For 13 crystals of three elements, the elastic constant C11 and bulk modulus listed here come from calculations with HSE06, carried out in the unnamed plane-wave code.

```
crystal	structure	C11 (GPa)	bulk modulus (GPa)
LiGaSe2	I-42d	56.9	39.34
La3GaO	Pm-3m	139.1	72.66
NbAl5Ni4	P4/mmm	242.7	168.68
SrPbO3	cubic perovskite	261.8	134.26
Al10WMo	P312	262.0	134.23
HfTaAl4	F-43m	288.0	140.49
NbAl5Ir2	I4/mmm	327.7	169.43
NbRuMo2	P4/mmm	390.9	271.15
Ta2IrW	Heusler	458.6	282.86
ZrHf3N4	P4/mmm	477.6	282.51
TaNbN	P4/nmm	478.8	279.67
CdWN2	P6_3/mmc	505.9	245.70
Ti2Co3Ir3	R-3m	538.4	280.54
```

Broadly speaking, a higher bulk modulus goes hand in hand with a higher elastic constant C11 in this table. The trend does not always hold. Ta2IrW has a higher bulk modulus than CdWN2 (282.86 GPa against 245.70 GPa), yet its elastic constant C11 is lower: 458.6 GPa compared with 505.9 GPa.